### Data set on crystals of space group Cc, with formation energy and band gap

The values below were calculated, not measured. They cover formation energy and band gap for 9 crystals of space group Cc and were obtained with PBE in CP2K 2026.2.

```
crystal   formation energy (eV/atom)  band gap (eV)
YMg2VO6                        -2.61           2.19
NbAsO5                         -1.67           1.79
YMg2NbO6                       -2.78           3.43
Zn4SnS6                        -0.54           1.29
ZrTiN2O                        -1.97           1.66
ScAlInN3                       -0.97           2.32
Au2PbS3                        -0.04           0.35
Si3Ge                           0.18           0.00
AlAgTeSe                       -0.49           1.04
```

On the whole, a larger band gap went with a lower formation energy in this table. The comparison of ScAlInN3 with ZrTiN2O ran the other way. With 2.32 eV against 1.66 eV, ScAlInN3 had the larger band gap, yet its formation energy of -0.97 eV/atom was higher than the -1.97 eV/atom of ZrTiN2O. Averaged over the 4 crystals that contain oxygen, the band gap was 2.27 eV. For the rest it was 1.00 eV.